### Calculated outward shift of the neighbours and defect formation energy for point defects in crystals that contain antimony

The table below gives the outward shift of the neighbours and defect formation energy of 7 point defects in crystals that contain antimony, as calculated with r2SCAN in the unnamed code.

```
crystal,crystal structure,defect,mean outward shift of neighbours (Å),defect formation energy (eV)
SrCu2Sb2,P4/nmm,"Sr vacancy, cell of 29 atoms",0.0,3.57
Al3In3Sb5As,Pmm2,"Sb vacancy (site 1 of 5), cell of 23 atoms",-0.3,3.02
TaNb3Sb4,Pmm2,"Sb-on-Ta antisite, cell of 32 atoms",0.1,2.72
Na2SrCdSb2,Pmc2_1,"Sb vacancy (next to 2 Cd, 6 Na and 1 Sr), cell of 23 atoms",0.0,2.34
Bi5SbTe9,–,"Bi-on-Te antisite (site 7 of 9), sheet, cell of 30 atoms",-0.1,1.28
BaZnSnSb2,Cmc2_1,"Sn-on-Zn antisite, cell of 30 atoms",0.2,1.01
Ta2AgSb3,P-4m2,"Ag vacancy, cell of 23 atoms",-0.1,0.27
```

Of all crystals listed, the Sr vacancy in SrCu2Sb2 has the highest defect formation energy, at 3.57 eV, and the Ag vacancy in Ta2AgSb3 the lowest, at 0.27 eV. No clear relation between the outward shift of the neighbours and the defect formation energy can be seen in this table.